**Density, volume per atom and formation energy calculated for crystals that contain gold**

The following table contains calculated values of density, volume per atom and formation energy for 12 crystals that contain gold. The calculations were carried out in VASP with r2SCAN.

| crystal | density (g/cm³) | volume per atom (Å³) | formation energy (eV/atom) |
|---|---|---|---|
| InAg2Au (P-6m2) | 11.63 | 18.8 | 0.004 |
| AuPdSn4Bi4 (C2) | 9.89 | 27.1 | -0.015 |
| Au2HgSnTe2S2 (Fmm2) | 7.50 | 28.6 | -0.104 |
| AgAuBr2 (R-3m) | 8.02 | 24.0 | -0.213 |
| MgZnAu6 (P4/mmm) | 15.55 | 17.0 | -0.261 |
| Rb4Au7Sn2 (R-3m) | 8.20 | 30.5 | -0.397 |
| Cs4Au7Sn2 (R-3m) | 8.66 | 31.7 | -0.429 |
| MgGaAu2 (P6_3/mmc) | 11.22 | 18.1 | -0.447 |
| ThAu2Ge2 (P4/nmm) | 12.44 | 20.6 | -0.492 |
| Mg2AlGaAu4 (P-6m2) | 10.80 | 17.9 | -0.497 |
| TiAuPd (Cmmm) | 12.13 | 16.0 | -0.612 |
| BaAu2Sn2 (P4/nmm) | 9.69 | 26.4 | -0.645 |

In general, the volume per atom tends to be smaller where the density is higher. This is a tendency, not a strict rule. Not all crystals follow the trend, as ThAu2Ge2 and Mg2AlGaAu4 show. The density is higher for ThAu2Ge2 (12.44 g/cm³ versus 10.80 g/cm³), but the volume per atom of ThAu2Ge2, 20.6 Å³, is larger than that of Mg2AlGaAu4, 17.9 Å³.

Another exception is seen when AuPdSn4Bi4 is compared with AgAuBr2. Although the density of AuPdSn4Bi4 is higher (9.89 g/cm³ versus 8.02 g/cm³), the volume per atom of AuPdSn4Bi4 is larger, with 27.1 Å³ against 24.0 Å³. For AuPdSn4Bi4, each atom takes up more room than in AgAuBr2, yet the density is higher. This is because the mean atomic mass of AuPdSn4Bi4, 161.4 u, is greater than that of AgAuBr2, 116.2 u. The table can be split into the 5 crystals that contain tin and the rest. The mean density is 8.79 g/cm³ for the first group and 11.68 g/cm³ for the second. Of all crystals in the table, MgZnAu6 has the highest density, 15.55 g/cm³, while Au2HgSnTe2S2 has the lowest density, 7.50 g/cm³.